Here are 8 crystals of 5 elements. We calculated their mean nearest-neighbour distance, maximum atomic spin moment and density with PBE, using VASP 6.6.1.

| crystal | mean nearest-neighbour distance (Å) | max. spin moment of an atom (μB) | density (g/cm³) |
|---|---|---|---|
| EuHfTiPbO6 (F-43m) | 2.161 | 6.6 | 8.56 |
| MnCu2SnSe2S2 (P-42_1m) | 2.397 | 4.1 | 4.85 |
| Cr2PbAs2H2O10 (C2/m) | 1.632 | 2.8 | 5.15 |
| BaSrCrBiS6 (F-43m) | 2.608 | 2.1 | 4.49 |
| BaSrHfRuO6 (F-43m) | 2.188 | 1.4 | 7.36 |
| Al8Co4Ni2PtRh (I4/mmm) | 2.500 | 0.6 | 7.26 |
| BaSrCuWO6 (I-4) | 2.105 | 0.6 | 7.03 |
| ZrHfTiNbO8 (I-4) | 1.956 | 0.4 | 6.70 |

Sort by the density and look at the mean nearest-neighbour distance. It jumps around. No clear relation. There are 3 crystals here that contain hafnium. On average their density is 7.54 g/cm³, against 5.76 g/cm³ for the remaining ones. The density runs from 4.49 g/cm³ for BaSrCrBiS6 up to 8.56 g/cm³ for EuHfTiPbO6.